For 7 point defects in crystals that contain aluminium, the table reports the gap between filled and empty levels and maximum atomic spin moment as calculated with HSE06@PBE in GPAW 26.7.0. The crystal structures come from an earlier relaxation with a different method, PBE.

```json
[
  {"crystal": "Al3InN4", "crystal structure": "P-43m", "defect": "N interstitial, cell of 33 atoms", "gap between filled and empty levels (eV)": 2.07, "max. spin moment of an atom (μB)": 0.15},
  {"crystal": "Al5GaN6", "crystal structure": "Cm", "defect": "5.56% C", "gap between filled and empty levels (eV)": 0.92, "max. spin moment of an atom (μB)": 0.18},
  {"crystal": "GaAlN2", "crystal structure": "Pmc2_1", "defect": "Ga vacancy, cell of 31 atoms", "gap between filled and empty levels (eV)": 0.74, "max. spin moment of an atom (μB)": 0.23},
  {"crystal": "Al2O3", "crystal structure": "R3m", "defect": "8.33% N, −2% biaxial strain in the (0001) plane", "gap between filled and empty levels (eV)": 1.98, "max. spin moment of an atom (μB)": 0.24},
  {"crystal": "Al2GaInO6", "crystal structure": "R3", "defect": "8.33% N", "gap between filled and empty levels (eV)": 2.27, "max. spin moment of an atom (μB)": 0.27},
  {"crystal": "Al3InO6", "crystal structure": "R3", "defect": "16.7% N", "gap between filled and empty levels (eV)": 1.76, "max. spin moment of an atom (μB)": 0.27},
  {"crystal": "AlBO3", "crystal structure": "R-3c", "defect": "Pb-doped, cell of 40 atoms", "gap between filled and empty levels (eV)": 1.09, "max. spin moment of an atom (μB)": 0.28}
]
```

The gap between filled and empty levels ranges from 0.74 eV for the Ga vacancy in GaAlN2 to 2.27 eV for Al2GaInO6 with 8.33% N. The gap between filled and empty levels and the maximum atomic spin moment show no clear relation in this table.